Worked example: density of states near the Fermi level and mean nearest-neighbour distance of films with (0001) faces

For this exercise we take 15 films with (0001) faces and tabulate their density of states near the Fermi level and mean nearest-neighbour distance. Every value was calculated with PBE, using GPAW.

| crystal | crystal structure | film | DOS within 0.2 eV of the Fermi level (states/eV per atom) | mean nearest-neighbour distance (Å) |
|---|---|---|---|---|
| Ti3Se4(0001) | P6_3/m | 3.6 Å | 0.87 | 2.4646 |
| Ni(0001) | hcp | 10.2 Å | 2.03 | 2.4724 |
| TeSe(0001) | – | 8 Å, Se at the surface | 0.47 | 2.5032 |
| Cu(0001) | P6_3/mmc | 14.7 Å | 0.34 | 2.5629 |
| Al2Cu(0001) | CdI2 type | 18.7 Å | 0.39 | 2.6056 |
| Ru(0001) | – | 11 Å, Ru at the surface | 1.19 | 2.6104 |
| Ir(0001) | hcp | 20.0 Å | 1.36 | 2.7129 |
| Mg7Au3Hg2(0001) | – | 13 Å, Hg at the surface | 0.43 | 2.7776 |
| MgIn2(0001) | – | 7 Å, In at the surface | 0.52 | 2.9604 |
| ScHf3(0001) | P6_3/mmc | 10.1 Å | 1.33 | 2.9975 |
| Sc(0001) | hcp | 5.2 Å | 3.00 | 3.0434 |
| Ge2Pb3(0001) | – | 15 Å, Ge at the surface | 0.58 | 3.1485 |
| In(0001) | R-3m | 9.8 Å | 0.51 | 3.2888 |
| Sn2Pb3(0001) | – | 15 Å, Sn at the surface | 0.66 | 3.3801 |
| Cd2Pb3(0001) | – | 15 Å, Cd at the surface | 0.66 | 3.4447 |

Of all the crystals listed, Cd2Pb3(0001) has the largest mean nearest-neighbour distance (3.4447 Å) and Ti3Se4(0001) the smallest (2.4646 Å). Setting the density of states near the Fermi level against the mean nearest-neighbour distance, we find no consistent pattern in these crystals.